**Point defects in crystals that contain tin: change in volume per atom and distance to the site's neighbours**

Using UPET 0.3.1 at the PET-OMat-S+D3(BJ) level, the change in volume per atom and distance to the site's neighbours were obtained for 12 point defects in crystals that contain tin. They are listed below.

```
crystal,crystal structure,defect,change in volume (%),mean distance to neighbours (Å)
Si2Ge3SnN8,R3m,"Sb-doped, cell of 28 atoms",3.83,2.09
Sn2SeS3,P3m1,5.56% I,2.32,3.05
MgZnSn2O6,R3,"Bi-doped, cell of 40 atoms",1.58,2.26
Mg2GeSnN4,Pc,6.25% C,0.98,2.09
Ga2SnI6,R3,"Pb-doped, cell of 36 atoms",0.41,3.26
Zr2Sn2SeS7,P3m1,25% Sb,0.12,2.63
HfSnSeS3,P3m1,"Cl-doped, cell of 24 atoms",-0.53,2.65
Zn4GeSnO8,F-43m,"Al-doped, cell of 28 atoms",-0.89,1.96
ZnSn2O3,P2_1/m,"Ga-doped, cell of 24 atoms",-0.94,2.06
MgCdSn2O6,R3,"V-doped, cell of 40 atoms",-1.45,1.99
TiSn2Se4S2,P3m1,25% Nb,-3.01,2.53
SnPbI4,R-3m,25% Te,-7.35,3.05
```

The distance to the site's neighbours ranges from 1.96 Å for Al-doped Zn4GeSnO8 to 3.26 Å for Pb-doped Ga2SnI6. No clear link between the change in volume per atom and the distance to the site's neighbours can be seen here. Crystals that contain oxygen (4 of them) have an average distance to the site's neighbours of 2.07 Å, and the others one of 2.67 Å.